The table below lists the longitudinal speed of sound, minimum optical phonon frequency and mean nearest-neighbour distance of 15 crystals of space group Cm, which I calculated with MACE-MPA-0 in MACE 0.3.16.

| crystal | longitudinal speed of sound (km/s) | min. optical phonon at Γ (cm⁻¹) | mean nearest-neighbour distance (Å) |
|---|---|---|---|
| MgCd4Te4S | 3.294 | 31.3 | 2.74 |
| Ga6Sb5As | 3.973 | 45.9 | 2.62 |
| MgZn2Te2Se | 3.790 | 38.7 | 2.61 |
| Ga4Sb2AsP | 4.353 | 50.3 | 2.48 |
| Si3GeSn2 | 4.792 | 50.0 | 2.48 |
| Si3Ge3Sn2 | 4.793 | 59.3 | 2.45 |
| Si2Ge2Sn | 4.918 | 63.9 | 2.45 |
| Al2GaInS6 | 5.449 | 54.0 | 2.33 |
| TaNbC2 | 6.350 | 102.3 | 2.26 |
| Li4SiGeS6 | 5.011 | 79.0 | 2.25 |
| ZrTa3WC5 | 7.047 | 57.6 | 2.21 |
| Ta3W3C5 | 5.524 | 73.4 | 2.10 |
| Y2ScAlO6 | 5.863 | 67.9 | 1.98 |
| Y2TaAsO8 | 6.198 | 91.7 | 1.96 |
| NbAl2SbO8 | 7.638 | 109.8 | 1.88 |

As a rule in this table, a larger mean nearest-neighbour distance goes together with a lower minimum optical phonon frequency. I note TaNbC2 against Y2ScAlO6 as an exception: the mean nearest-neighbour distance is 2.26 Å vs. 1.98 Å, so the mean nearest-neighbour distance of TaNbC2 is larger, while its minimum optical phonon frequency, 102.3 cm⁻¹, is higher than the 67.9 cm⁻¹ I get for Y2ScAlO6. NbAl2SbO8 has the highest minimum optical phonon frequency in the table, 109.8 cm⁻¹, and MgCd4Te4S has the lowest minimum optical phonon frequency, 31.3 cm⁻¹.